We calculated the minimum direct gaps of 9 crystals of space group Pmm2 with PBE in SIESTA 5.4.2 and give the results in the table. The mean atomic mass is not a calculated result. It follows directly from the formula.

| crystal | minimum direct gap (eV) | mean atomic mass (u) |
|---|---|---|
| Cd8Te6SeS | 0.555 | 111 |
| CdHgS2 | 0.352 | 94 |
| Ba2In2O5 | 1.139 | 65 |
| TaNb3N4 | 0.628 | 64 |
| ZrHf2TiO8 | 2.305 | 52 |
| Zr2HfGeO8 | 0.915 | 47 |
| Zr2SO3 | 1.915 | 44 |
| Nb2O5 | 2.043 | 38 |
| ScAl2InN4 | 1.256 | 34 |

Crystals with a larger minimum direct gap mostly have a lower mean atomic mass, though not in every case. Compare ZrHf2TiO8 and ScAl2InN4: the minimum direct gap is 2.305 eV for ZrHf2TiO8 and 1.256 eV for ScAl2InN4, while the mean atomic mass is 52 u and 34 u. So here the larger minimum direct gap goes with the higher mean atomic mass. The minimum direct gap ranges from 0.352 eV for CdHgS2 up to 2.305 eV for ZrHf2TiO8.